## Crystals of space group Imm2: band gaps

Let's look at 10 crystals of space group Imm2. We use GPAW with r2SCAN+D3(BJ) to calculate their band gaps, and the table sums them up. We take the crystal structures as relaxed beforehand with r2SCAN, and compute everything here on top of them. Unlike the other columns, the mean atomic mass follows from the formula rather than from the calculations.

| crystal | mean atomic mass (u) | band gap (eV) |
|---|---|---|
| Mg2Zn3O5 | 32 | 1.9 |
| Al2SeS2 | 39 | 1.7 |
| Ga2S3 | 47 | 2.0 |
| AlGa2As2P | 58 | 1.7 |
| Al2GaAs3 | 58 | 1.8 |
| In4Cu4SeS7 | 64 | 0.3 |
| In2SeS2 | 75 | 0.6 |
| In4Cu4Se5S3 | 75 | 0.2 |
| Al4GaSb5 | 79 | 1.3 |
| Ga2Te3 | 104 | 0.5 |

If we scan the band gap column, Ga2S3 comes out on top and In4Cu4Se5S3 ends up at the bottom. If we compare any two crystals, the one with the larger band gap most often has the lower mean atomic mass. Not every pair follows it. Al4GaSb5 has a band gap of 1.3 eV and In4Cu4SeS7 one of 0.3 eV, but the mean atomic mass of Al4GaSb5 is 79 u, which is higher than the 64 u of In4Cu4SeS7. Averaging the band gap over the 3 crystals that contain indium gives 0.4 eV. Over the remaining crystals it gives 1.6 eV.